For 11 crystals of space group Pmma, the Fermi velocity and density of states near the Fermi level were calculated with r2SCAN using VASP 6.6.1, and the results are collected in the table.

<table>
<tr><th>crystal</th><th>mean Fermi velocity (×10⁵ m/s)</th><th>DOS within 0.2 eV of the Fermi level (states/eV per atom)</th></tr>
<tr><td>MgCd</td><td>10.0</td><td>0.26</td></tr>
<tr><td>RhW</td><td>5.4</td><td>0.70</td></tr>
<tr><td>FeNi</td><td>4.7</td><td>0.55</td></tr>
<tr><td>AgW</td><td>4.6</td><td>0.66</td></tr>
<tr><td>TiIr</td><td>4.2</td><td>0.68</td></tr>
<tr><td>LiNb</td><td>4.1</td><td>0.82</td></tr>
<tr><td>TaPt</td><td>4.1</td><td>0.77</td></tr>
<tr><td>CoMo</td><td>4.0</td><td>0.86</td></tr>
<tr><td>RuMo</td><td>3.7</td><td>1.14</td></tr>
<tr><td>TiPt</td><td>3.7</td><td>0.86</td></tr>
<tr><td>NbHg</td><td>3.4</td><td>0.77</td></tr>
</table>

RuMo gave the highest density of states near the Fermi level of all the crystals listed (1.14 states/eV per atom), and MgCd gave the lowest density of states near the Fermi level (0.26 states/eV per atom). The density of states near the Fermi level and the Fermi velocity mostly ran in opposite directions: crystals with a higher density of states near the Fermi level generally showed a lower Fermi velocity. Against this tendency, CoMo had a higher density of states near the Fermi level than NbHg (0.86 states/eV per atom against 0.77 states/eV per atom) but a Fermi velocity that was higher (4.0 ×10⁵ m/s against 3.4 ×10⁵ m/s).